### Computed formation energy and minimum direct gap of crystals of space group Cm

We calculate the formation energy and minimum direct gap of 9 crystals of space group Cm with PBE, using VASP 6.6.1, and collect the results in the table below.

| crystal | formation energy (eV/atom) | minimum direct gap (eV) |
|---|---|---|
| LiAgN2O4 | -0.53 | 1.5 |
| NaLi3Ta2Nb2O12 | -2.52 | 3.6 |
| Si9Ge | 0.01 | 0.9 |
| Al5InAs3P3 | -0.49 | 1.3 |
| Y2VAlO7 | -3.13 | 2.7 |
| SnPbTeSe | -0.42 | 0.3 |
| Y2InBN4 | -0.72 | 0.2 |
| Rb4P3Br3 | -0.96 | 2.0 |
| ZrHf2SiS8 | -1.14 | 1.2 |

The formation energy is highest for Si9Ge, at 0.01 eV/atom, and lowest for Y2VAlO7, at -3.13 eV/atom. The table shows a tendency for the formation energy to decrease as the minimum direct gap increases. A comparison of LiAgN2O4 and ZrHf2SiS8 runs against this tendency. LiAgN2O4 has the larger minimum direct gap of the two (1.5 eV against 1.2 eV), while its formation energy (-0.53 eV/atom) is higher than that of ZrHf2SiS8 (-1.14 eV/atom).